# Table of maximum atomic spin moment and mean nearest-neighbour distance for crystals that contain cobalt

All values in the table were calculated with PBE using VASP. They cover the maximum atomic spin moment and mean nearest-neighbour distance of 8 crystals that contain cobalt.

```
crystal    structure  max. spin moment of an atom (μB)  mean nearest-neighbour distance (Å)
FeCoNi        Pmc2_1                             2.452                               2.4787
FeCoNiPt        Pmmm                             2.906                               2.5798
Al6CoNi5        P2/m                             0.344                               2.4911
EuCo2Ge2      I4/mmm                             6.463                               2.5052
MnCo6O8        Fm-3m                             2.670                               2.0201
Co3Ni3Ru2       P4mm                             1.459                               2.5319
CoAg          P4/mmm                             1.847                               2.6763
FeCoCuPb       F-43m                             2.841                               2.6789
```

Maximum atomic spin moment and mean nearest-neighbour distance show no consistent trend with respect to each other here.